For 9 crystals that contain oxygen, we calculated the band gaps with LDA, using GPAW, and gathered the results in the table. These calculations start from structures that had already been relaxed with another method, PBEsol. Mean atomic masses need no calculations of this kind, since the formula fixes them. As a rule, the band gaps from LDA are smaller than measured values.

| crystal | structure | band gap (eV) | mean atomic mass (u) |
|---|---|---|---|
| La3Al2BiO9 | P4/mmm | 0.00 | 54.91 |
| Ta2O5 | Pbam | 2.88 | 63.13 |
| HfSO | P2_13 | 2.61 | 75.52 |
| La2O3 | P-3m1 | 3.74 | 65.16 |
| MgZn3O4 | Pm | 1.26 | 35.56 |
| SnO2 | P6_222 | 1.85 | 50.24 |
| YAgO2 | P6_3/mmc | 2.61 | 57.19 |
| CaTi2GeO6 | Fm-3m | 1.94 | 30.44 |
| ZrHf3O8 | Pmmm | 3.55 | 62.89 |

There is a clear tendency here for a higher mean atomic mass to come with a larger band gap. The trend does not hold for La3Al2BiO9 and CaTi2GeO6. With 54.91 u against 30.44 u, La3Al2BiO9 is the one whose mean atomic mass is higher, but its band gap is smaller (0.00 eV against 1.94 eV). La2O3 has the largest band gap in the table, at 3.74 eV, and La3Al2BiO9 the smallest, at 0.00 eV.